**Computed elastic constant C12 and maximum zone-centre phonon frequency without LO shift for crystals of three elements**

Here we collect elastic constant C12 and maximum zone-centre phonon frequency without LO shift of 8 crystals of three elements, each value calculated with EAM using LAMMPS.

```
crystal           C12 (GPa)  max. phonon at Γ, no LO shift (cm⁻¹)
Fe4Co3Pt (Im-3m)        197                                 322.2
Fe6NiCu (P4/mmm)         62                                 303.5
Fe2CoNi (R-3m)          109                                 294.9
CoNi3Pd4 (R3m)          128                                 271.4
FeCoPd (I4mm)           113                                 259.0
TiAlAg (P3m1)            74                                 244.0
TiTaAg2 (P-6m2)         155                                 210.0
TiAg2Au (P4/mmm)        138                                 207.2
```

In this table the maximum zone-centre phonon frequency without LO shift and the elastic constant C12 show no clear relation. For the elastic constant C12, Fe4Co3Pt leads the table with 197 GPa, and Fe6NiCu comes last with 62 GPa.